### Computed defect formation energy and maximum shift of a host atom of platinum vacancies

For 12 platinum vacancies, the defect formation energy and maximum shift of a host atom were computed with PET-OMAD-S in UPET. The table shows them.

\begin{tabular}{lrrrr}
\hline
crystal & crystal structure & defect & defect formation energy (eV) & max. shift of a host atom (Å) \\
\hline
BaSrPt2Sb6 & Amm2 & Pt vacancy (site 2 of 2), cell of 29 atoms & 0.9 & 0.24 \\
PtTe & R-3m & Pt vacancy, −1\% biaxial strain in the (0001) plane, cell of 27 atoms & 1.0 & 0.50 \\
La3Pt3Bi4 & I-43d & Pt vacancy, cell of 39 atoms & 1.1 & 0.09 \\
Pt5Rh3 & I4/mmm & Pt vacancy (next to 8 Pt and 4 Rh), −0.5\% biaxial strain in the (001) plane, cell of 31 atoms & 1.2 & 0.06 \\
TiPt & Pmma & Pt vacancy, cell of 31 atoms & 1.4 & 0.09 \\
YPtSb & half-Heusler & Pt vacancy, cell of 23 atoms & 1.6 & 0.15 \\
Al2CuPt & P4/mmm & Pt vacancy, cell of 31 atoms & 1.8 & 0.20 \\
BaPtP & P2\_13 & Pt vacancy, cell of 23 atoms & 1.8 & 0.16 \\
CuPt & R-3m & Pt vacancy, cell of 31 atoms & 1.9 & 0.06 \\
PdPt7Si7Ge & Pm & Pt vacancy (site 1 of 7), cell of 31 atoms & 2.2 & 0.33 \\
Ga7Pt3 & Im-3m & Pt vacancy, cell of 39 atoms & 2.4 & 0.19 \\
Pt2Si3 & P6\_3/mmc & Pt vacancy, cell of 29 atoms & 2.5 & 0.63 \\
\hline
\end{tabular}

In this table the defect formation energy and the maximum shift of a host atom show no clear relation.